For this entry we calculated the volume per atom, formation energy and density of 14 crystals that contain germanium, using SevenNet-l3i5+D3(BJ) as implemented in SevenNet.

```
crystal           volume per atom (Å³)  formation energy (eV/atom)  density (g/cm³)
Si3GeO8 (C2)                     14.06                     -2.5114             2.80
Si2GeO6 (C2)                     12.95                     -2.4223             3.20
BaHfGe2O7 (Imma)                 11.85                     -2.3503             7.30
SiGeO4 (C2)                      15.53                     -2.2157             2.94
SiGeO4 (P1)                      15.47                     -2.2058             2.95
Si2GePbO8 (C2)                   14.88                     -1.9270             4.31
Zn4SiGeO8 (I-4)                  11.95                     -1.8196             4.87
GeO2 (rutile)                     9.57                     -1.7115             6.05
GeSnO4 (P-42_1m)                 10.97                     -1.6980             6.44
GeO2 (P3_121)                    13.76                     -1.6521             4.21
GeO2 (P4_12_12)                  14.58                     -1.6390             3.97
Ge2SiN4 (Pm)                     11.77                     -0.5172             4.62
GeSeS (Pc)                       24.74                     -0.3112             4.11
Ge3N4 (I-43d)                    11.38                     -0.1562             5.71
```

If you sort by volume per atom, you will see the density fall as the volume per atom rises for most of the crystals, though not for every one. For GeSeS and Si3GeO8 the rule breaks down. The volume per atom is 24.74 Å³ for GeSeS and 14.06 Å³ for Si3GeO8, while the density is 4.11 g/cm³ for GeSeS and 2.80 g/cm³ for Si3GeO8, so the density of GeSeS is higher.

The higher density of GeSeS compared with Si3GeO8, despite its larger volume per atom, comes from its heavier atoms: 61.22 u on average against 23.74 u. Density is the mean atomic mass divided by the volume per atom, so nothing else is needed to explain it. Of all the entries, GeSeS has the largest volume per atom, at 24.74 Å³, and GeO2 (rutile) has the smallest, at 9.57 Å³.